The entries in the table are the defect formation energy, outward shift of the neighbours and maximum shift of a host atom of 14 nitrogen vacancies in crystals that contain nitrogen, computed with PBEsol in VASP.

| crystal | crystal structure | defect | defect formation energy (eV) | mean outward shift of neighbours (Å) | max. shift of a host atom (Å) |
|---|---|---|---|---|---|
| Ga2AsN | R3m | N vacancy, cell of 27 atoms | -0.01 | -0.220 | 1.537 |
| GaIn3AsN3 | P3m1 | N vacancy (next to 4 In), cell of 31 atoms | 0.37 | -0.214 | 0.911 |
| AlGaAsN | P3m1 | N vacancy, cell of 35 atoms | 1.27 | -0.158 | 0.914 |
| MgGeN2 | P3m1 | N vacancy (next to 3 Ge and 1 Mg), cell of 35 atoms | 2.63 | -0.011 | 0.057 |
| ScGaN2 | Imma | N vacancy (next to 3 Ga and 3 Sc), cell of 31 atoms | 2.46 | -0.006 | 0.292 |
| Hf3Sn3N8 | R-3m | N vacancy (next to 3 Hf and 1 Sn), cell of 27 atoms | 2.28 | 0.005 | 0.184 |
| HfN | NiAs type | N vacancy, +1% biaxial strain in the (0001) plane, cell of 35 atoms | -0.19 | 0.029 | 0.085 |
| ZrHfN2 | P-3m1 | N vacancy (next to 6 Hf), cell of 31 atoms | 3.79 | 0.035 | 0.069 |
| Sc3AlN4 | R-3m | N vacancy (next to 6 Sc), cell of 31 atoms | 3.88 | 0.057 | 0.061 |
| Si5SnN8 | R-3m | N vacancy (next to 4 Si), cell of 27 atoms | 4.88 | 0.058 | 0.081 |
| TiN | NiAs type | N vacancy, cell of 47 atoms | 2.69 | 0.068 | 0.111 |
| Zr2CN | R-3m | N vacancy, cell of 27 atoms | 3.16 | 0.070 | 0.073 |
| HfTiN2 | P4/mmm | N vacancy (next to 2 Hf and 4 Ti), cell of 31 atoms | 3.04 | 0.100 | 0.122 |
| AlIn2N3 | Imm2 | N vacancy (next to 1 Al), cell of 29 atoms | 2.25 | 0.210 | 0.210 |

There is a general tendency in the table for the defect formation energy to be lower when the maximum shift of a host atom is larger. The trend does not hold for the N vacancy in ScGaN2 and the N vacancy in HfN. With 0.292 Å, the N vacancy in ScGaN2 has the larger maximum shift of a host atom (against 0.085 Å for the N vacancy in HfN), but its defect formation energy is higher: 2.46 eV against -0.19 eV. The highest defect formation energy in the table belongs to the N vacancy in Si5SnN8 (4.88 eV), the lowest to the N vacancy in HfN (-0.19 eV). If we separate the 3 crystals that contain arsenic from the others, their mean defect formation energy is 0.54 eV against 2.81 eV.